Point defects in crystals that contain magnesium: distance to the site's neighbours, change in volume per atom and maximum gap near the Fermi level

This table gives 8 point defects in crystals that contain magnesium and their distance to the site's neighbours, change in volume per atom and maximum gap near the Fermi level. All values come from PBE calculations run in the unnamed code.

\begin{tabular}{lrrrrr}
\hline
crystal & crystal structure & defect & mean distance to neighbours (Å) & change in volume (\%) & max. gap near the Fermi level (eV) \\
\hline
Mg2ZnCdTe4 & P1 & Al-doped, cell of 32 atoms & 2.7429 & 0.9 & 1.2 \\
MgZn7O8 & Pm & H-doped, cell of 32 atoms & 2.0933 & 0.9 & 1.5 \\
MgZnW2O8 & P2 & V-doped, cell of 48 atoms & 1.9434 & -0.6 & 2.7 \\
MgZn3O4 & I222 & N-doped, −1.5\% biaxial strain in the (100) plane, cell of 32 atoms & 1.9801 & 0.1 & 0.9 \\
MgSiN2 & P3m1 & C-doped, cell of 36 atoms & 1.7284 & 0.7 & 0.4 \\
Na6MgO4 & P6\_3mc & N-doped, cell of 44 atoms & 2.1061 & 1.0 & 0.7 \\
Mg3TeS2 & P3m1 & Al-doped, cell of 24 atoms & 2.5727 & -0.4 & 1.5 \\
Mg2SiO4 & spinel & Sn-doped, cell of 56 atoms & 1.9717 & 2.6 & 3.8 \\
\hline
\end{tabular}

These crystals show no clear trend in the change in volume per atom with the distance to the site's neighbours. V-doped MgZnW2O8 and Sn-doped Mg2SiO4 have nearly the same distance to the site's neighbours, 1.9434 Å and 1.9717 Å. Their change in volume per atom differs clearly, at −0.6 % and 2.6 %.